We calculated the maximum gap near the Fermi level and maximum atomic spin moment of 11 point defects in crystals that contain aluminium with LDA, using CP2K 2026.2, and collected the results in the table. Before these calculations, the structures had been relaxed with a different method, PBE.

```
crystal      crystal structure                                                                               defect  max. gap near the Fermi level (eV)  max. spin moment of an atom (μB)
Ca4Al6O13                I-43m                                                         Ca vacancy, cell of 45 atoms                                3.66                              0.67
Al5GaN6                     Cm                                                                              8.33% C                                2.93                              0.54
AlN                   wurtzite                                                     N interstitial, cell of 49 atoms                                2.37                              0.60
ZnAl2Se4                   I-4                                                         Zn vacancy, cell of 34 atoms                                1.71                              0.36
Al3Ga2As3P2                 Cm                                           Al vacancy (site 2 of 3), cell of 29 atoms                                1.09                              0.29
AlGaInN3                    Cm                                                           Pb-doped, cell of 36 atoms                                0.72                              0.24
Al4PN3                      Pm  Al vacancy (site 4 of 4), +1.5% biaxial strain in the (001) plane, cell of 31 atoms                                0.53                              0.40
InAlN2                    P3m1                                                                              6.25% C                                0.52                              0.48
YAl2InN4                  P3m1                                                         In vacancy, cell of 31 atoms                                0.47                              0.74
AlP                zinc blende                                                   Al-on-P antisite, cell of 32 atoms                                0.42                              0.70
Al4SbP3                    R3m                                           Al vacancy (site 4 of 4), cell of 31 atoms                                0.37                              0.49
```

The In vacancy in YAl2InN4 has the largest maximum atomic spin moment, 0.74 μB, and Pb-doped AlGaInN3 the smallest, 0.24 μB. Knowing the maximum atomic spin moment of a crystal here tells you little about its maximum gap near the Fermi level. Take the 3 crystals that contain gallium. Their mean maximum atomic spin moment is 0.36 μB, against 0.55 μB for the others.